### Minimum direct gap and electron affinity in films that contain chlorine

This table covers 9 films that contain chlorine. Its columns hold the minimum direct gap and electron affinity, which we obtain from HSE06@PBE calculations in GPAW 26.7.0. Before these calculations, we relax the crystal structures with PBEsol.

| crystal | crystal structure | film | minimum direct gap (eV) | electron affinity (eV) |
|---|---|---|---|---|
| PbClF(100) | P4/nmm | 4.1 Å | 4.951 | 2.952 |
| SrCl2(111) | fluorite | 12.0 Å | 6.889 | 1.627 |
| Ba3ICl5(10-10) | – | 14 Å, I at the surface | 4.644 | 2.457 |
| RbK5Cl6(010) | C2/m | 6.7 Å | 5.359 | 1.346 |
| Na3YCl6(11-20) | R-3 | 3.5 Å | 5.764 | 1.969 |
| PbCl2(010) | Pnma | 6.7 Å | 3.618 | 4.229 |
| Ba3BrCl5(10-10) | – | 14 Å, Br at the surface | 5.797 | 2.082 |
| Na2CdCl4(010) | Pbam | 17.7 Å | 5.311 | 2.932 |
| NaLiCl2(11-20) | R-3m | 7.5 Å | 6.057 | 1.510 |

Crystals with a larger minimum direct gap mostly have a smaller electron affinity. SrCl2(111) and RbK5Cl6(010) break the tendency. The minimum direct gap is larger for SrCl2(111) (6.889 eV, against 5.359 eV), while the electron affinity is larger for SrCl2(111) (1.627 eV, against 1.346 eV). The electron affinity ranges from 1.346 eV for RbK5Cl6(010) to 4.229 eV for PbCl2(010).